## Work function, surface energy, density of states near the Fermi level and mean nearest-neighbour distance of films with (10-10) faces

The table lists work function, surface energy, density of states near the Fermi level and mean nearest-neighbour distance for 12 films with (10-10) faces. We compute every value with PBE, running GPAW.

<table>
<tr><th>crystal</th><th>crystal structure</th><th>film</th><th>work function (eV)</th><th>surface energy (J/m²)</th><th>DOS within 0.2 eV of the Fermi level (states/eV per atom)</th><th>mean nearest-neighbour distance (Å)</th></tr>
<tr><td>TaSiC2(10-10)</td><td>P6_3mc</td><td>11.1 Å</td><td>4.017</td><td>1.524</td><td>0.29</td><td>1.93</td></tr>
<tr><td>Pt2Ge(10-10)</td><td>P-62m</td><td>11.8 Å</td><td>5.004</td><td>1.242</td><td>0.32</td><td>2.50</td></tr>
<tr><td>GaSe(10-10)</td><td>NiAs type</td><td>13.0 Å</td><td>4.816</td><td>0.302</td><td>0.36</td><td>2.72</td></tr>
<tr><td>AlCu(10-10)</td><td>R-3m</td><td>5.6 Å</td><td>4.361</td><td>1.048</td><td>0.38</td><td>2.51</td></tr>
<tr><td>Al6CuPt2(10-10)</td><td>P-3m1</td><td>10.8 Å</td><td>4.296</td><td>1.509</td><td>0.41</td><td>2.50</td></tr>
<tr><td>WSiC2(10-10)</td><td>P6_3mc</td><td>13.4 Å</td><td>4.380</td><td>1.581</td><td>0.44</td><td>1.91</td></tr>
<tr><td>TiTaB2(10-10)</td><td>R-3m</td><td>5.6 Å</td><td>4.045</td><td>2.241</td><td>0.53</td><td>2.08</td></tr>
<tr><td>TiMoC2(10-10)</td><td>R-3m</td><td>3.5 Å</td><td>3.850</td><td>2.619</td><td>0.62</td><td>2.04</td></tr>
<tr><td>CuSe(10-10)</td><td>NiAs type</td><td>6.7 Å</td><td>5.358</td><td>0.346</td><td>0.64</td><td>2.52</td></tr>
<tr><td>NiPdBi2(10-10)</td><td>P-3m1</td><td>14.7 Å</td><td>4.159</td><td>0.639</td><td>0.74</td><td>2.72</td></tr>
<tr><td>V2AlC(10-10)</td><td>P6_3/mmc</td><td>10.1 Å</td><td>3.874</td><td>3.020</td><td>0.81</td><td>2.17</td></tr>
<tr><td>CoSn(10-10)</td><td>P6/mmm</td><td>6.1 Å</td><td>4.313</td><td>1.435</td><td>1.21</td><td>2.54</td></tr>
</table>

The table shows a clear tendency. Crystals whose surface energy is higher mostly have a work function that is smaller. Take WSiC2(10-10) and NiPdBi2(10-10). The surface energy of WSiC2(10-10) is higher, 1.581 J/m² against 0.639 J/m², but its work function, 4.380 eV, is larger than that of NiPdBi2(10-10), 4.159 eV. CuSe(10-10) has the largest work function in the table, 5.358 eV, and TiMoC2(10-10) has the smallest, 3.850 eV.